This section reports the defect formation energy, gap between filled and empty levels and maximum atomic spin moment of 11 hydrogen interstitials. The values were calculated with Quantum ESPRESSO 7.5, using PBEsol.

\begin{tabular}{lrrrrr}
\hline
crystal & crystal structure & defect & defect formation energy (eV) & gap between filled and empty levels (eV) & max. spin moment of an atom (μB) \\
\hline
MgO & rock salt & H interstitial, cell of 55 atoms & 3.7 & 0.868 & 0.407 \\
ScAl2GaO6 & R3 & H interstitial, cell of 41 atoms & 2.8 & 0.235 & 0.118 \\
K3NaS2O8 & P-3m1 & H interstitial, cell of 29 atoms & 2.4 & 0.434 & 0.137 \\
TiO2 & Pnma & H interstitial, cell of 25 atoms & 2.2 & 2.947 & 0.806 \\
Al2PbS4 & Cccm & H interstitial, cell of 29 atoms & 1.8 & 0.134 & 0.108 \\
HfTiO4 & P2\_1/m & H interstitial, cell of 25 atoms & 1.1 & 0.070 & 0.325 \\
YVO4 & I4\_1/amd & H interstitial, cell of 37 atoms & 0.8 & 0.000 & 0.456 \\
TiSi3O8 & C2/m & H interstitial, cell of 37 atoms & 0.8 & 0.000 & 0.249 \\
LiLa4AuO8 & Cmmm & H interstitial, cell of 29 atoms & 0.5 & 0.256 & 0.340 \\
BaO2 & I4/mmm & H interstitial, cell of 25 atoms & -0.1 & 0.000 & 0.055 \\
V3Ga3N8 & Pm & H interstitial, cell of 29 atoms & -0.6 & 0.000 & 0.322 \\
\hline
\end{tabular}

When the crystals are compared in pairs, the one with the larger gap between filled and empty levels usually also has the higher defect formation energy. A counterexample is the H interstitial in LiLa4AuO8, whose gap between filled and empty levels (0.256 eV) is larger than that of the H interstitial in HfTiO4 (0.070 eV) but whose defect formation energy (0.5 eV) is lower than the value for the H interstitial in HfTiO4 (1.1 eV). Averaged over the 3 crystals that contain titanium, the gap between filled and empty levels is 1.006 eV. For the remaining crystals the mean is 0.241 eV. All defects are taken as neutral. Their energies are given for exchange of atoms with the pure elements.